**Band gap, electron affinity and ionisation energy of films that contain carbon**

Here we list band gap, electron affinity and ionisation energy for 8 films that contain carbon. The calculations used PBE and were run in VASP. Before these calculations, all structures had been relaxed with PBEsol.

```
crystal	crystal structure	film	band gap (eV)	electron affinity (eV)	ionisation energy (eV)
BaCO3(100)	C2/m	13.5 Å	3.917	1.4	5.290
SiC(110)	zinc blende	20.0 Å, H-capped	1.535	3.5	5.070
Si3Ge2C(100)	Imm2	3.6 Å	0.800	4.2	4.995
Si3Ge3SnC(010)	Cm	3.8 Å	0.656	4.2	4.892
Si2GeC(100)	Pmn2_1	10.1 Å	0.295	4.6	4.847
AlInTeC(11-20)	R3m	5.8 Å	0.376	4.3	4.662
TiSiGeC(11-20)	P3m1	5.4 Å	0.521	4.1	4.642
Ge3C(11-20)	R3m	3.6 Å	0.522	4.1	4.619
```

In most cases, the band gap is smaller where the electron affinity is larger. This is a tendency, not a rule. The trend does not hold for Si3Ge2C(100) and TiSiGeC(11-20). Electron affinity: 4.2 eV for Si3Ge2C(100), 4.1 eV for TiSiGeC(11-20). Band gap: 0.800 eV for Si3Ge2C(100), 0.521 eV for TiSiGeC(11-20). So Si3Ge2C(100) has the larger electron affinity, but its band gap is larger.